Listed here are 19 films that contain tellurium together with their electron affinity, ionisation energy and band gap. All values were obtained from PBEsol calculations carried out in Quantum ESPRESSO 7.5.

| crystal | crystal structure | film | electron affinity (eV) | ionisation energy (eV) | band gap (eV) |
|---|---|---|---|---|---|
| LiAuTe4(010) | P2/c | 13.1 Å | 3.737 | 4.219 | 0.48 |
| Pb5Te2Se2S(11-20) | R3m | 6.6 Å | 4.080 | 4.585 | 0.51 |
| BaHfTe3(100) | Pnma | 8.0 Å | 4.507 | 5.444 | 0.94 |
| AgInTe2(11-20) | P3m1 | 6.8 Å | 4.337 | 5.143 | 0.81 |
| Cd5Te4Se(11-20) | R3m | 9.1 Å | 3.995 | 5.343 | 1.35 |
| BeTe(110) | – | 12 Å, Te at the surface | 3.687 | 5.273 | 1.59 |
| Sb2Te2Se(010) | C2/m | 6.3 Å | 4.328 | 4.595 | 0.27 |
| Cs2Te(001) | Pnma | 11.4 Å | 1.288 | 3.024 | 1.74 |
| MgZnTe2(11-20) | P3m1 | 4.4 Å | 3.007 | 5.836 | 2.83 |
| InTe(110) | C2/m | 12.4 Å | 4.961 | 5.157 | 0.20 |
| Mg2HgTe2Se(100) | Imm2 | 9.0 Å | 4.013 | 5.485 | 1.47 |
| Ge3Sn2Te3S2(010) | Cm | 8.3 Å | 3.960 | 4.668 | 0.71 |
| Mg3Te2S(11-20) | P3m1 | 6.5 Å | 3.317 | 5.654 | 2.34 |
| Ge2SnTe2Se(11-20) | P3m1 | 6.3 Å | 4.311 | 4.646 | 0.33 |
| Pb3TeSe2(110) | I4/mmm | 9.3 Å | 3.880 | 4.416 | 0.54 |
| MgZnCdTe3(10-10) | P6_3mc | 11.6 Å | 3.769 | 5.321 | 1.55 |
| MgCd4Te3Se2(100) | I-4m2 | 6.7 Å | 3.888 | 5.229 | 1.34 |
| CdPb4Te4S(11-20) | R3m | 6.6 Å | 4.306 | 4.533 | 0.23 |
| MgZn2CdTe4(010) | Cm | 8.8 Å | 3.533 | 5.380 | 1.85 |

A larger band gap tends to go with a smaller electron affinity, although the relation is not strict. Against this tendency, the electron affinity of Mg2HgTe2Se(100) is larger than that of LiAuTe4(010), 4.013 eV as opposed to 3.737 eV, even though Mg2HgTe2Se(100) has the larger band gap of the two (1.47 eV as opposed to 0.48 eV).